Crystals that contain silver: computed band gap and volume per atom

Below you find the band gap and volume per atom for 8 crystals that contain silver. The numbers are calculated values. We used PBEsol in VASP 6.6.1.

| crystal | structure | band gap (eV) | volume per atom (Å³) |
|---|---|---|---|
| MgAgH3 | cubic perovskite | 0.2 | 10.29 |
| LuAg3P2 | Imm2 | 0.0 | 17.63 |
| AgCl | CsCl type | 0.5 | 18.48 |
| LaAgS2 | P4/nmm | 0.0 | 22.38 |
| LaAgS2 | Cc | 1.7 | 25.02 |
| In5AgSe8 | P-42m | 0.0 | 27.85 |
| CaAgI | P4/nmm | 0.0 | 29.04 |
| AgInTe2 | I-42d | 0.1 | 32.99 |

There is no clear link between the volume per atom and the band gap here.